## Crystals of space group Pmn2_1 compared by density and formation energy

We calculate the density and formation energy of 14 crystals of space group Pmn2_1. We use r2SCAN+rVV10 and run the calculations in the unnamed code. The table below shows the results.

```
crystal   density (g/cm³)  formation energy (eV/atom)
PtSnSb             10.371                     −0.4908
NiIrSi2             9.693                     −0.6363
RuTeSe              8.290                     −0.4525
NiSnSb              8.078                     −0.1671
CuSnSb              7.515                      0.0668
NiPdSi2             6.902                     −0.4554
WMoO6               6.348                     −2.1638
InHO2               6.180                     −1.6286
PbSO4               5.792                     −1.6246
Sn2SeS              5.565                     −0.5256
CdSO4               4.817                     −1.6030
MgZnO2              4.310                     −2.2784
V2RuWO10            4.247                     −1.9481
TiV2WO10            3.811                     −2.4994
```

Crystals with a higher formation energy mostly have a higher density as well. PtSnSb has a formation energy of −0.4908 eV/atom and a density of 10.371 g/cm³. CuSnSb has a higher formation energy, 0.0668 eV/atom. Its density, 7.515 g/cm³, is nonetheless lower. This pair goes against the trend. The mean formation energy is −1.9637 eV/atom for the 7 crystals that contain oxygen and −0.3801 eV/atom for all others. At the top of the formation energy scale stands CuSnSb, with 0.0668 eV/atom. At the bottom stands TiV2WO10, with −2.4994 eV/atom.